**Mean nearest-neighbour distance and density of crystals of space group P-1, calculated**

The table gives mean nearest-neighbour distance and density of 8 crystals of space group P-1. These are calculated values, obtained with PET-OMat-S+D3(BJ) in UPET. The calculations do not give the mean atomic mass. The formula fixes it.

```
crystal,mean nearest-neighbour distance (Å),mean atomic mass (u),density (g/cm³)
NbSe2Br2,2.5522,82,5.393
CsP2H5O8,1.3319,20,2.794
ReSeS,2.4167,99,8.585
MoTe4Br,2.7575,114,6.599
Al2SiO5,1.7264,20,3.625
Na5H7Se4O18,1.5151,21,2.976
ScAl2Ga2N5,2.0418,31,5.460
H15C14SO,1.1763,7,1.347
```

The mean nearest-neighbour distance of MoTe4Br is the largest in the set (2.7575 Å). The mean nearest-neighbour distance of H15C14SO is the smallest (1.1763 Å). Crystals with a larger mean nearest-neighbour distance mostly have a higher mean atomic mass as well. Compare NbSe2Br2 and ReSeS. Mean nearest-neighbour distance: 2.5522 Å and 2.4167 Å. Mean atomic mass: 82 u and 99 u. So NbSe2Br2 has the larger mean nearest-neighbour distance but the lower mean atomic mass.